The table lists elastic constant C44, Debye temperature and volume per atom for 7 crystals of three elements, calculated with LDA in SIESTA.

| crystal | structure | C44 (GPa) | elastic Debye temperature (K) | volume per atom (Å³) |
|---|---|---|---|---|
| MgCdTe2 | I-42d | 18.1 | 170.8 | 32.436 |
| Zn2AsBr | P3m1 | 7.1 | 181.7 | 24.140 |
| AlGaSe3 | R-3 | 22.7 | 287.0 | 20.575 |
| LiAlGe | half-Heusler | 62.0 | 515.5 | 17.273 |
| Ga2CS | P3m1 | 37.3 | 463.2 | 15.617 |
| TaNiSi | half-Heusler | 88.5 | 397.2 | 14.391 |
| BaSnO3 | cubic perovskite | 105.8 | 529.8 | 13.904 |

MgCdTe2 has the largest volume per atom in the table, 32.436 Å³, and BaSnO3 the smallest, 13.904 Å³. Crystals with a larger volume per atom mostly have a lower elastic constant C44. Counterexample: MgCdTe2, volume per atom 32.436 Å³, elastic constant C44 18.1 GPa, against Zn2AsBr, volume per atom 24.140 Å³, elastic constant C44 7.1 GPa. The volume per atom is larger for MgCdTe2, the elastic constant C44 higher. As is usual for LDA, the volumes are likely slightly too small and the densities slightly too high.